Films with (001) faces, electron affinity, ionisation energy and minimum direct gap

Here you find 11 films with (001) faces, each with its electron affinity, ionisation energy and minimum direct gap. These numbers come from HSE06 calculations run in VASP 6.6.1. The crystal structures had been relaxed with PBE before these calculations.

| crystal | crystal structure | film | electron affinity (eV) | ionisation energy (eV) | minimum direct gap (eV) |
|---|---|---|---|---|---|
| Na2InCuP2(001) | P-4m2 | 7.1 Å | 1.70 | 2.52 | 0.81 |
| TiS2(001) | Fd-3m | 9.8 Å | 5.50 | 6.44 | 0.94 |
| GaN(001) | rock salt | 12.8 Å | 4.15 | 5.32 | 2.71 |
| Si(001) | C2/m | 4.7 Å, H-capped | 3.08 | 5.74 | 2.87 |
| Mg2ZnO3(001) | Immm | 18.1 Å | 2.58 | 5.47 | 2.89 |
| Ge(001) | diamond | 4.3 Å, H-capped | 3.05 | 5.98 | 2.94 |
| BiVO4(001) | I4_1/a | 11.8 Å | 4.70 | 8.16 | 3.49 |
| AgCl(001) | rock salt | 11.2 Å | 3.99 | 6.62 | 3.81 |
| GeSnO4(001) | P2/c | 5.1 Å | 5.50 | 9.80 | 4.36 |
| ZnWO4(001) | P2/c | 7.5 Å | 4.54 | 8.72 | 4.37 |
| Cs2CdF4(001) | I4/mmm | 22.3 Å | 1.06 | 6.92 | 6.54 |

In most cases, the crystal with the higher ionisation energy also has the larger minimum direct gap. This does not hold for TiS2(001) and Mg2ZnO3(001). The ionisation energy of TiS2(001) is higher (6.44 eV against 5.47 eV), but its minimum direct gap of 0.94 eV is smaller than the 2.89 eV of Mg2ZnO3(001). Likewise, GeSnO4(001) does not follow the tendency when set beside Cs2CdF4(001). Its ionisation energy (9.80 eV) is higher than that of Cs2CdF4(001) (6.92 eV), while its minimum direct gap (4.36 eV) is smaller than that of Cs2CdF4(001) (6.54 eV). The largest minimum direct gap in the table belongs to Cs2CdF4(001), with 6.54 eV, and the smallest to Na2InCuP2(001), with 0.81 eV.